The table below lists density and density of states near the Fermi level for 13 crystals of space group Pmm2. These are calculated values, obtained with revTPSS using VASP.

```
crystal	density (g/cm³)	DOS within 0.2 eV of the Fermi level (states/eV per atom)
MgInB2C2	4.380	0.176
MgAlB2C2	2.523	0.185
Al3Ru2W3	12.008	0.426
VWC2	11.005	0.718
HfWC2	13.967	0.747
MgGaB2C2	3.624	0.172
Ca2Li2SbAs	3.417	0.221
Nb3Al3Ru2	7.491	0.622
MgCdB2C2	4.461	0.170
Al3Ni3Ru2	7.776	0.858
WMoN2	12.613	0.520
Ca2Ag2SbAs	5.636	0.326
Ta3Al3Ru2	11.097	0.546
```

In most cases, a crystal whose density of states near the Fermi level is higher also has a density that is higher. Al3Ni3Ru2 and WMoN2 are a case where the trend breaks. Although Al3Ni3Ru2 has the higher density of states near the Fermi level, at 0.858 states/eV per atom versus 0.520 states/eV per atom, its density is lower, at 7.776 g/cm³ versus 12.613 g/cm³. The series MgAlB2C2 0.185 states/eV per atom, MgGaB2C2 0.172 states/eV per atom, MgInB2C2 0.176 states/eV per atom changes one element down a group, but the density of states near the Fermi level neither rises nor falls all the way.